Calculated band gaps for crystals that contain sulfur

For 12 crystals that contain sulfur, the band gaps were calculated at the r2SCAN level using VASP 6.6.1. The results are collected in the following table. The geometries used here come from an earlier relaxation with PBEsol. Note on the columns: the mean atomic mass is obtained from the formula, not from the calculations.

```
crystal       structure  band gap (eV)  mean atomic mass (u)
TiSn3Te4S4          R3m            0.0                    87
NaLiMn4S8         F-43m            0.0                    36
PdSeS            Pca2_1            0.0                    72
CoCu2SnS4          Fmm2            0.2                    54
Zn2SO            P4/mmm            0.2                    45
Sn2SeS           Pmc2_1            0.4                    87
Pb3SeS2           P-3m1            0.5                   127
Zn2Cd2Te2SeS         Pm            0.6                    90
CdS           rock salt            0.7                    72
MgCdTeS             R3m            1.1                    74
Al2GaInS6         P-3m1            1.2                    43
Zn4SnS6              Cc            1.7                    52
```

Knowing the mean atomic mass of a crystal in this table says little about its band gap.